**On the density and effective electron mass of crystals that contain barium**

This table collects calculated values of density and effective electron mass for 10 crystals that contain barium. The calculations used PBEsol as implemented in the unnamed plane-wave code.

```
crystal,density (g/cm³),electron mass (mₑ)
BaSrZrHfO6 (Pmmm),6.894,0.5
Ba3SrZr2Hf2O12 (I4mm),7.117,0.5
BaHf2SnO6 (P4/mmm),8.341,0.6
BaLiP (P-62m),3.908,0.4
Ba2ScBiO6 (R-3),7.144,0.5
BaCaHf2O6 (Pm),7.431,0.6
BaCaTi2O6 (Amm2),5.082,0.7
Ba2CaSn3O9 (Cmmm),6.608,0.2
BaHfAl2O6 (R32),7.216,0.5
Ba3Ti2SnO9 (Cmm2),6.489,1.1
```

Of all crystals in the table, BaHf2SnO6 has the highest density, at 8.341 g/cm³. The lowest density belongs to BaLiP, at 3.908 g/cm³. Sorting the crystals by density leaves their effective electron masses without a recognizable pattern. Ba2CaSn3O9 and Ba3Ti2SnO9 have nearly the same density, 6.608 g/cm³ and 6.489 g/cm³. Their effective electron masses differ clearly, at 0.2 mₑ and 1.1 mₑ. Of the crystals in the table, 5 contain hafnium. Their density averages 7.400 g/cm³, against 5.846 g/cm³ for the others.